**Point defects in crystals that contain tellurium, calculated density of states near the Fermi level, distance to the site's neighbours and change in volume per atom**

The table below gives the density of states near the Fermi level, distance to the site's neighbours and change in volume per atom of 13 point defects in crystals that contain tellurium, which I calculated with rev-vdW-DF2 in Quantum ESPRESSO 7.5.

| crystal | crystal structure | defect | DOS within 0.4 eV of the Fermi level (states/eV per atom) | mean distance to neighbours (Å) | change in volume (%) |
|---|---|---|---|---|---|
| HfTeSe | P-6m2 | 12.5% Ta | 0.489 | 2.8181 | −1.399 |
| TiMoTe3Se | P3m1 | Sb-doped, cell of 24 atoms | 0.485 | 2.8874 | −1.137 |
| TiWTe2Se2 | P-6m2 | 25% P | 0.650 | 2.4349 | −1.998 |
| ZrMoTe4 | P-6m2 | 2.78% Br | 0.439 | 2.6584 | −0.076 |
| ScGe2BiTe5 | R3m | 12.5% Al | 0.323 | 2.7361 | −0.846 |
| TaWTe4 | P-6m2 | Sb-doped, cell of 24 atoms | 0.595 | 2.9549 | 3.133 |
| HfTaTe4 | P2/m | 25% I | 0.619 | 2.9247 | 2.776 |
| HfTiTe2Se2 | Pm | Sb-doped, cell of 24 atoms | 0.402 | 2.8817 | −0.828 |
| TiMoTe4 | P-6m2 | 25% Sb | 0.812 | 2.7744 | −2.172 |
| PdPtTe2 | R3m | 25% As | 0.515 | 2.4572 | −4.389 |
| B2TeC | R3m | 25% As | 0.180 | 2.0298 | −3.158 |
| NbMoTeSe3 | P3m1 | Fe-doped, cell of 24 atoms | 0.285 | 2.5553 | −1.558 |
| ZrWTe3Se | P3m1 | Nb-doped, cell of 24 atoms | 0.499 | 2.7203 | −1.610 |

Crystals with a larger change in volume per atom mostly have a larger distance to the site's neighbours as well. ZrMoTe4 with 2.78% Br goes against this. Its change in volume per atom is larger than that of HfTeSe with 12.5% Ta (−0.076 % against −1.399 %), yet its distance to the site's neighbours is smaller (2.6584 Å against 2.8181 Å). I see the same kind of exception when comparing Fe-doped NbMoTeSe3 with TiMoTe4 with 25% Sb. The change in volume per atom of Fe-doped NbMoTeSe3 is larger, −1.558 % against −2.172 %, yet the distance to the site's neighbours of Fe-doped NbMoTeSe3 is smaller, 2.5553 Å against 2.7744 Å for TiMoTe4 with 25% Sb. Sb-doped TaWTe4 has the largest distance to the site's neighbours in the table, at 2.9549 Å, and B2TeC with 25% As the smallest, at 2.0298 Å.